Calculated transverse speed of sound and maximum zone-centre phonon frequency without LO shift of crystals that contain mercury

For 9 crystals that contain mercury, transverse speed of sound and maximum zone-centre phonon frequency without LO shift were computed. The method was Stillinger-Weber, and the program was LAMMPS 22 Jul 2025. The table shows the results.

| crystal | structure | transverse speed of sound (km/s) | max. phonon at Γ, no LO shift (cm⁻¹) |
|---|---|---|---|
| CdHg3Te3Se | Pmm2 | 1.497 | 228.4 |
| HgCdSe2 | R3m | 1.874 | 249.0 |
| Zn3Hg3Te4Se2 | P3m1 | 1.512 | 305.2 |
| Zn5HgTe4Se2 | P3m1 | 1.979 | 307.5 |
| Cd3HgTe3S | Pm | 1.817 | 324.6 |
| Zn2Hg3Se2S3 | R3m | 2.019 | 407.4 |
| Zn2Cd2HgS5 | R3m | 2.592 | 446.7 |
| ZnHgS2 | R3m | 2.145 | 449.6 |
| Zn3HgS4 | P3m1 | 2.208 | 460.1 |

A higher maximum zone-centre phonon frequency without LO shift mostly goes with a higher transverse speed of sound. Zn3Hg3Te4Se2 does not follow this. Its maximum zone-centre phonon frequency without LO shift is higher than that of HgCdSe2, 305.2 cm⁻¹ against 249.0 cm⁻¹. Yet its transverse speed of sound is lower: 1.512 km/s against 1.874 km/s. The transverse speed of sound is highest for Zn2Cd2HgS5 (2.592 km/s) and lowest for CdHg3Te3Se (1.497 km/s).